In this experiment the Debye temperature, longitudinal speed of sound and volume per atom of 17 crystals that contain gallium were computed with GFN1-xTB, and tblite was used for all runs. The table collects the results.

```
crystal	elastic Debye temperature (K)	longitudinal speed of sound (km/s)	volume per atom (Å³)
AlGa3SbAs3 (R3m)	250.52	4.26	24.59
Ga4SbAs3 (P6_3mc)	260.65	4.25	25.26
Al2Ga2SbAs2P (Ama2)	282.26	4.74	23.47
AlGa2As3 (P3m1)	286.36	4.51	23.21
Al2Ga2SbAs2P (Aem2)	287.44	4.78	23.49
Ga5As4P (I-4)	291.40	4.56	23.69
AlGa5As4P2 (Pmm2)	292.10	4.48	23.09
Al2Ga4SbAs3P2 (Cm)	300.15	4.83	23.41
Al5Ga2InAs6P2 (Pm)	308.14	4.97	22.41
GaAl3As4 (P3m1)	308.89	4.94	22.23
Ga5InAs3P3 (Cm)	310.55	4.87	23.42
AlGa7As6P2 (R3)	316.32	4.59	21.41
Ga4InAs2P3 (Cm)	319.31	4.98	23.35
Al5GaAs5P (Cm)	331.44	5.24	21.92
ScGa3O6 (R-3)	334.49	5.36	10.19
Ga4AsP3 (P-43m)	348.02	5.31	22.82
ScGa4InN6 (Cm)	360.23	5.06	12.60
```

The volume per atom spans from 10.19 Å³ for ScGa3O6 to 25.26 Å³ for Ga4SbAs3. Crystals with a larger volume per atom tend to have a lower Debye temperature.

The volume per atom of Ga5InAs3P3 is larger than that of AlGa5As4P2, 23.42 Å³ compared with 23.09 Å³, and still its Debye temperature is higher: 310.55 K for Ga5InAs3P3, 292.10 K for AlGa5As4P2. Likewise, the volume per atom of Ga4InAs2P3 is larger than that of Al5Ga2InAs6P2, with 23.35 Å³ against 22.41 Å³, while the Debye temperature of Ga4InAs2P3 is higher, at 319.31 K against 308.14 K. AlGa2As3 and Ga4AsP3 sit almost level in volume per atom (23.21 Å³ and 22.82 Å³), while their Debye temperature values, 286.36 K and 348.02 K, are well apart.